Each row of the table is one of 8 films that contain gallium, and the columns give the electron affinity, ionisation energy and band gap. These numbers were not measured but calculated, with vdW-DF-cx in SIESTA. Before these calculations, the crystal structures had been relaxed with PBE.

```
crystal	crystal structure	film	electron affinity (eV)	ionisation energy (eV)	band gap (eV)
Al3Ga2N5(11-20)	–	8 Å, Ga at the surface	3.578	5.9	2.4
Ga3AsP2(11-20)	P3m1	3.9 Å	3.476	5.4	1.9
GaN(10-10)	–	11 Å, Ga at the surface	4.153	5.6	1.5
AlGa2SbAs2(100)	I-4m2	4.2 Å	3.747	4.9	1.1
GaInN2(11-20)	R3m	8.5 Å	4.576	5.2	0.6
GaInSb2(11-20)	P3m1	6.8 Å	4.239	4.8	0.6
GaIn3Sb4(010)	Cm	11.5 Å	3.943	4.5	0.5
Ga2SbAs(010)	Pmc2_1	7.3 Å	3.990	4.4	0.4
```

- Of all the crystals in the table, Al3Ga2N5(11-20) has the largest band gap, at 2.4 eV, and Ga2SbAs(010) has the smallest band gap, at 0.4 eV.
- The ionisation energy and the band gap tend to go together here. In most cases, a crystal whose ionisation energy is higher also has a band gap that is larger, although there can be exceptions.
- One exception is given by GaN(10-10) and Ga3AsP2(11-20), with values of ionisation energy of 5.6 eV and 5.4 eV and values of band gap of 1.5 eV and 1.9 eV. Here the crystal with the higher ionisation energy, GaN(10-10), has the smaller band gap.
- We can split the table into two groups. The 4 crystals that contain antimony have an average band gap of 0.7 eV, and the other crystals average 1.6 eV.